Calculated density and lattice parameter a for crystals of space group Pmn2_1 that contain silicon

We take 9 crystals of space group Pmn2_1 that contain silicon and compare their density and lattice parameter a, calculated with PBEsol using Quantum ESPRESSO 7.5. Unlike the other columns, the mean atomic mass is fixed by the formula rather than calculated.

| crystal | mean atomic mass (u) | density (g/cm³) | a (Å) |
|---|---|---|---|
| TiSiO4 | 23 | 4.26 | 2.805 |
| TiSiN | 30 | 4.16 | 2.726 |
| CoNiSi2 | 43 | 6.23 | 3.145 |
| TiPdSi2 | 53 | 6.19 | 3.907 |
| NiRuSiGe | 65 | 8.17 | 3.071 |
| NiPdSiGe | 66 | 7.94 | 3.408 |
| PdPtSi2 | 89 | 10.10 | 3.535 |
| ZrIr2MoSi2 | 105 | 11.76 | 3.786 |
| Pt2SiGe | 123 | 13.17 | 3.626 |

Crystals with a larger lattice parameter a tend to have a higher mean atomic mass as well, though not in every case. Compare TiPdSi2 and PdPtSi2. The lattice parameter a of TiPdSi2 is larger (3.907 Å against 3.535 Å), but its mean atomic mass is lower (53 u against 89 u). Looking at lattice parameter a, the range runs from 2.726 Å for TiSiN up to 3.907 Å for TiPdSi2.